# Films that contain aluminium: density of states near the Fermi level and work function

For 11 films that contain aluminium, the density of states near the Fermi level and work function were calculated with vdW-DF-cx using SIESTA. The results are collected in the following table. Structural relaxation had been performed separately, with PBEsol, before the values reported here were computed.

| crystal | crystal structure | film | DOS within 0.2 eV of the Fermi level (states/eV per atom) | work function (eV) |
|---|---|---|---|---|
| AlCo(001) | P2_13 | 11.4 Å | 1.085 | 4.42 |
| Al4Ni3(001) | C2/m | 9.1 Å | 0.531 | 4.27 |
| Al2NiRu(110) | P4/mmm | 8.4 Å | 0.539 | 4.71 |
| LaAl3Au(100) | I4mm | 8.7 Å | 0.640 | 3.78 |
| TiAlCo2(110) | P4/mmm | 4.1 Å | 0.842 | 4.30 |
| Al2Ni(100) | Immm | 4.7 Å | 0.376 | 4.28 |
| Al2Cu(101) | I4/mcm | 7.5 Å | 0.357 | 4.36 |
| LaAlGe(110) | – | 8 Å, Al at the surface | 0.500 | 3.35 |
| Al3Pt2(10-10) | P-3m1 | 7.3 Å | 0.264 | 4.61 |
| Al4RuMo(010) | Cmmm | 16.9 Å | 0.632 | 3.66 |
| Al3Ni(11-20) | R-3m | 8.4 Å | 0.406 | 4.04 |

Comparing the columns for density of states near the Fermi level and work function reveals no consistent trend.